The table below lists the defect formation energy and maximum shift of a host atom of 8 tellurium vacancies in crystals that contain tellurium, all calculated with r2SCAN+D3(BJ) in the unnamed code.

<table>
<tr><th>crystal</th><th>crystal structure</th><th>defect</th><th>defect formation energy (eV)</th><th>max. shift of a host atom (Å)</th></tr>
<tr><td>Hf5Te3Se7</td><td>P3m1</td><td>Te vacancy (site 1 of 3), cell of 44 atoms</td><td>3.116</td><td>0.29</td></tr>
<tr><td>Bi3SbTe6</td><td>Pm</td><td>Te vacancy (site 2 of 6), cell of 29 atoms</td><td>2.042</td><td>0.53</td></tr>
<tr><td>BiSb3Te6</td><td>Cm</td><td>Te vacancy (next to 2 Bi), cell of 29 atoms</td><td>1.309</td><td>0.32</td></tr>
<tr><td>ThTe2I2</td><td>C2/m</td><td>Te vacancy (site 2 of 2), cell of 29 atoms</td><td>0.690</td><td>1.30</td></tr>
<tr><td>Bi2Sb4Te9</td><td>Cm</td><td>Te vacancy (site 6 of 9), cell of 29 atoms</td><td>1.769</td><td>0.73</td></tr>
<tr><td>MoTe2</td><td>P2_1/m</td><td>Te vacancy (site 1 of 4), cell of 23 atoms</td><td>2.615</td><td>0.27</td></tr>
<tr><td>BiSb5Te9</td><td>Cm</td><td>Te vacancy (site 4 of 9), cell of 29 atoms</td><td>1.555</td><td>0.52</td></tr>
<tr><td>Zr3TiTe7Se</td><td>P3m1</td><td>Te vacancy (site 4 of 7), cell of 35 atoms</td><td>2.841</td><td>0.32</td></tr>
</table>

Of the crystals in the table, the Te vacancy in Hf5Te3Se7 has the highest defect formation energy (3.116 eV) and the Te vacancy in ThTe2I2 has the lowest defect formation energy (0.690 eV). Broadly speaking, the maximum shift of a host atom falls as the defect formation energy rises, though there are some exceptions. The Te vacancy in Bi3SbTe6 and the Te vacancy in BiSb3Te6 are a case where the tendency fails, since the Te vacancy in Bi3SbTe6 has the higher defect formation energy (2.042 eV compared with 1.309 eV) but a maximum shift of a host atom that is larger (0.53 Å compared with 0.32 Å).

The defect energies are for neutral defects, with atoms exchanged with the pure elements.